# Crystals of space group Pmmm: density of states near the Fermi level, formation energy and volume per atom

Below are 7 crystals of space group Pmmm. Their density of states near the Fermi level, formation energy and volume per atom were calculated with rev-vdW-DF2. The program was VASP.

\begin{tabular}{lrrr}
\hline
crystal & DOS within 0.2 eV of the Fermi level (states/eV per atom) & formation energy (eV/atom) & volume per atom (Å³) \\
\hline
Cu2SeI2 & 1.0 & -0.17 & 30.6 \\
Cu2TeBr2 & 0.8 & -0.24 & 29.7 \\
Cu2SeBr2 & 0.9 & -0.26 & 26.2 \\
Cd3SnTeSe3 & 0.2 & -0.40 & 25.5 \\
Cu2SeCl2 & 0.8 & -0.34 & 23.2 \\
InAu2Pd & 0.5 & -0.27 & 17.5 \\
HfTi2TaSi4 & 0.6 & -0.43 & 15.6 \\
\hline
\end{tabular}

- The formation energy ranges from −0.43 eV/atom for HfTi2TaSi4 to −0.17 eV/atom for Cu2SeI2.
- Crystals with a larger volume per atom mostly have a higher formation energy as well.
- Not every pair follows the trend. For Cd3SnTeSe3, the volume per atom is 25.5 Å³ and the formation energy is −0.40 eV/atom. For InAu2Pd, they are 17.5 Å³ and −0.27 eV/atom. So Cd3SnTeSe3 has the larger volume per atom but the lower formation energy.